Crystals that contain sodium: effective electron mass and mean nearest-neighbour distance

For 7 crystals that contain sodium, the effective electron mass and mean nearest-neighbour distance were calculated with PBEsol+U, using SIESTA, and the results are collected in the table.

<table>
<tr><th>crystal</th><th>electron mass (mₑ)</th><th>mean nearest-neighbour distance (Å)</th></tr>
<tr><td>Na3CuO2 (R-3c)</td><td>0.7</td><td>2.08</td></tr>
<tr><td>Na6CuAgO4 (R-3)</td><td>0.7</td><td>2.10</td></tr>
<tr><td>NaInO2 (R-3m)</td><td>0.3</td><td>2.28</td></tr>
<tr><td>KNaMnF4 (I4mm)</td><td>0.5</td><td>2.16</td></tr>
<tr><td>NaReO4 (I4_1/a)</td><td>2.9</td><td>1.87</td></tr>
<tr><td>Na3AgO2 (R-3c)</td><td>0.7</td><td>2.18</td></tr>
<tr><td>NaCoO2 (R-3m)</td><td>1.1</td><td>2.03</td></tr>
</table>

As a rule, where the effective electron mass is larger, the mean nearest-neighbour distance is smaller. The effective electron mass of Na3AgO2 is larger than that of KNaMnF4, 0.7 mₑ compared with 0.5 mₑ, and still its mean nearest-neighbour distance is larger: 2.18 Å for Na3AgO2, 2.16 Å for KNaMnF4. The mean nearest-neighbour distance spans from 1.87 Å for NaReO4 to 2.28 Å for NaInO2.